## Table of minimum optical phonon frequency and maximum zone-centre phonon frequency without LO shift for crystals that contain caesium

Listed here are 16 crystals that contain caesium with their minimum optical phonon frequency and maximum zone-centre phonon frequency without LO shift. These are calculated values, obtained with MACE-MPA-0 in MACE, not measurements. The mean atomic mass is given from the formula of each crystal. No calculation of the structure enters it.

| crystal | structure | min. optical phonon at Γ (cm⁻¹) | max. phonon at Γ, no LO shift (cm⁻¹) | mean atomic mass (u) |
|---|---|---|---|---|
| CsCN | Amm2 | 76 | 2127.9 | 53 |
| Cs2NaFeF6 | Fm-3m | 73 | 432.4 | 46 |
| Cs3Sr | Cu3Au type | 33 | 57.1 | 122 |
| Cs4ZnAsP | R3m | 23 | 381.3 | 100 |
| Cs2Tl2Br3Cl3 | Fmm2 | -29 | 197.1 | 102 |
| Cs2Ba2Br3Cl3 | P-4m2 | -31 | 210.6 | 89 |
| CsSnPbCl5 | Fmmm | -60 | 235.7 | 80 |
| CsCuH4SO5 | Cm | -68 | 3163.0 | 26 |
| CsCuCl2 | P4/nmm | -70 | 218.7 | 67 |
| CsNaNiF6 | F-43m | -94 | 520.0 | 37 |
| CsCa2Nb3O10 | P4/mmm | -106 | 878.6 | 41 |
| Cs2CdFeSi6N6 | Fm-3m | -114 | 1129.4 | 43 |
| CsKMnH6 | F-43m | -168 | 1672.4 | 26 |
| CsLiTa2O6 | Fm-3m | -222 | 838.0 | 60 |
| CsScHf2O6 | P4/mmm | -306 | 841.2 | 63 |
| CsLuMn2O6 | P-6m2 | -310 | 701.1 | 51 |

Among these crystals the maximum zone-centre phonon frequency without LO shift is highest for CsCuH4SO5 and lowest for Cs3Sr, with values of 3163.0 cm⁻¹ and 57.1 cm⁻¹. As a rule, crystals with a higher maximum zone-centre phonon frequency without LO shift have a lower mean atomic mass, though the tendency is not strict. One exception is CsCN. Its maximum zone-centre phonon frequency without LO shift is higher than that of CsNaNiF6 (2127.9 cm⁻¹ against 520.0 cm⁻¹), yet its mean atomic mass is higher (53 u against 37 u).

When checking the phonon frequencies below, look first for negative entries. Each of them marks an imaginary frequency, which means the structure is not stable in the form listed.